**Table of density, band gap and lattice parameter a for crystals of space group I-42m that contain phosphorus**

The table below gives calculated density, band gap and lattice parameter a for 6 crystals of space group I-42m that contain phosphorus, obtained with PBE as implemented in SIESTA. The column giving mean atomic mass is obtained from each formula and is not an outcome of the calculations.

```
crystal  density (g/cm³)  mean atomic mass (u)  band gap (eV)   a (Å)
Li3PSe4             3.21                    46            1.9  5.9755
Al4As3P             3.27                    45            1.4  5.6964
AlIn3P4             4.07                    62            1.1  5.8704
Ga4As3P             4.74                    67            0.4  5.7207
Al3InP4             2.97                    40            1.7  5.6351
In4As3P             5.08                    89            0.0  6.1593
```

Crystals with a larger band gap generally have a lower density, although the pattern is not without exceptions. Li3PSe4 and Al3InP4 go against this tendency. The band gap of Li3PSe4 is larger (1.9 eV compared with 1.7 eV), but its density, at 3.21 g/cm³, is higher than the 2.97 g/cm³ of Al3InP4. Li3PSe4 has the largest band gap of all entries, at 1.9 eV. At the other end is In4As3P, with 0.0 eV.